Each row gives the mean nearest-neighbour distance, bulk modulus and elastic constant C11 of one of 10 crystals of space group Pm-3m, as calculated with PET-MAD-S 1.6 in UPET.

| crystal | mean nearest-neighbour distance (Å) | bulk modulus (GPa) | C11 (GPa) |
|---|---|---|---|
| V4N | 2.1171 | 209 | 240.47 |
| InBi3N4 | 2.5024 | 147 | 269.46 |
| KB6 | 1.8814 | 111 | 276.74 |
| Mg3GaP | 2.6208 | 45 | 96.70 |
| Ca3PCl3 | 2.8431 | 41 | 98.17 |
| Ca3AsCl3 | 2.8744 | 39 | 92.88 |
| La3ScC | 2.8560 | 38 | 77.23 |
| La3YC | 2.8869 | 36 | 71.33 |
| Ca3AsBr3 | 2.9625 | 36 | 86.48 |
| Ca3SbCl3 | 2.9724 | 34 | 79.86 |

Bulk modulus ranges from 34 GPa for Ca3SbCl3 to 209 GPa for V4N. As a rule, a higher bulk modulus goes with a smaller mean nearest-neighbour distance, though not in every case. Compare V4N with KB6: bulk modulus 209 GPa against 111 GPa, mean nearest-neighbour distance 2.1171 Å against 1.8814 Å. The bulk modulus of V4N is higher, yet its mean nearest-neighbour distance is larger. For the 4 crystals that contain calcium, the mean bulk modulus is 38 GPa, against 98 GPa for the others.